**Poisson's ratio, elastic constant C12, Debye temperature and volume per atom computed for crystals of space group P4mm**

The table below lists the Poisson's ratio, elastic constant C12, Debye temperature and volume per atom of 7 crystals of space group P4mm, calculated with PET-OMat-S in UPET 0.3.1.

| crystal | Poisson's ratio | C12 (GPa) | elastic Debye temperature (K) | volume per atom (Å³) |
|---|---|---|---|---|
| ScAl2GaN4 | 0.2061 | 31 | 871.50 | 9.664 |
| VCr2WN2 | 0.2767 | 283 | 604.57 | 10.261 |
| TaCr2WN2 | 0.2927 | 334 | 511.97 | 11.004 |
| V2CrWN2 | 0.2998 | 188 | 556.64 | 10.527 |
| NbCr2WN2 | 0.3038 | 343 | 544.68 | 11.041 |
| Ru4GeP | 0.3298 | 144 | 407.32 | 14.300 |
| HfTaNb2N4 | 0.3335 | 284 | 463.65 | 11.139 |

Crystals with a larger volume per atom tend to have a higher Poisson's ratio as well. One departure from the trend involves TaCr2WN2 and V2CrWN2: TaCr2WN2 has the larger volume per atom of the two (11.004 Å³ versus 10.527 Å³) but the lower Poisson's ratio (0.2927 versus 0.2998).